Mean nearest-neighbour distance, density and formation energy of selected crystals that contain mercury

For 10 crystals that contain mercury, the mean nearest-neighbour distance, density and formation energy given below were computed with UPET at the PET-OMat-S level. The mean atomic mass listed in the table is derived from the composition rather than from the calculations.

| crystal | structure | mean atomic mass (u) | mean nearest-neighbour distance (Å) | density (g/cm³) | formation energy (eV/atom) |
|---|---|---|---|---|---|
| Mg5HgTeSe5 | P3m1 | 70.38 | 2.627 | 4.062 | -1.0006 |
| Mg2Hg2SeS3 | P3m1 | 78.12 | 2.528 | 5.008 | -0.7434 |
| MgHg2S3 | Imm2 | 86.94 | 2.511 | 5.649 | -0.5488 |
| Na4ZnHg3As4 | I-42m | 88.23 | 2.844 | 6.112 | -0.2114 |
| ZnCdHg2S4 | P3m1 | 88.40 | 2.498 | 5.866 | -0.4005 |
| Mg3HgTe4 | P-43m | 97.99 | 2.828 | 4.633 | -0.6946 |
| GaCuHg2Se3S | Cm | 100.43 | 2.450 | 6.544 | -0.3216 |
| CsHgBr3 | cubic perovskite | 114.64 | 3.079 | 5.175 | -1.1244 |
| ZnHg2Te3 | C2 | 141.56 | 2.710 | 7.399 | -0.1896 |
| MgHfHg6 | P-6m2 | 175.79 | 3.038 | 13.151 | 0.0241 |

Of all entries, MgHfHg6 shows the highest formation energy, 0.0241 eV/atom, whereas the formation energy of CsHgBr3, -1.1244 eV/atom, is the lowest. The formation energy generally follows the density, being higher in crystals whose density is higher. One departure from the trend concerns CsHgBr3 and Mg3HgTe4: the density of CsHgBr3 is higher (5.175 g/cm³ versus 4.633 g/cm³), yet its formation energy (-1.1244 eV/atom) is lower than that of Mg3HgTe4 (-0.6946 eV/atom). For the 3 entries that contain zinc, the mean formation energy amounts to -0.2672 eV/atom, as against -0.6299 eV/atom for the rest.